### Calculated mean nearest-neighbour distance, formation energy and density of crystals of two elements

For this entry we calculated the mean nearest-neighbour distance, formation energy and density of 9 crystals of two elements, using PBE as implemented in VASP. The mean atomic mass column is taken from the formula, not from any of the runs.

| crystal | mean nearest-neighbour distance (Å) | formation energy (eV/atom) | mean atomic mass (u) | density (g/cm³) |
|---|---|---|---|---|
| LiF (rock salt) | 2.0296 | −2.96 | 13.0 | 2.576 |
| SnO2 (I4/m) | 2.0849 | −1.58 | 50.2 | 5.296 |
| Ni2W3 (I4/mmm) | 2.5893 | 0.01 | 133.8 | 15.846 |
| LiZn (Cmmm) | 2.6371 | −0.20 | 36.2 | 4.078 |
| SiSn3 (P6_3mc) | 2.6883 | 0.12 | 96.1 | 4.961 |
| W4Mo (C2/m) | 2.7530 | 0.00 | 166.3 | 17.149 |
| GaAg2 (P-62m) | 2.7674 | −0.05 | 95.2 | 9.105 |
| AlCd3 (P4/mmm) | 3.0710 | 0.09 | 91.1 | 7.071 |
| SnSb (I-4m2) | 3.1289 | 0.04 | 120.2 | 6.850 |

- Crystals with a higher formation energy tend to have a larger mean nearest-neighbour distance as well, though this is a tendency and not a strict rule.
- Take Ni2W3 (formation energy 0.01 eV/atom, mean nearest-neighbour distance 2.5893 Å) and GaAg2 (formation energy −0.05 eV/atom, mean nearest-neighbour distance 2.7674 Å). The first has the higher formation energy, but its mean nearest-neighbour distance is smaller, which goes against the trend.
- The largest mean nearest-neighbour distance belongs to SnSb, with 3.1289 Å, and the smallest mean nearest-neighbour distance to LiF, with 2.0296 Å.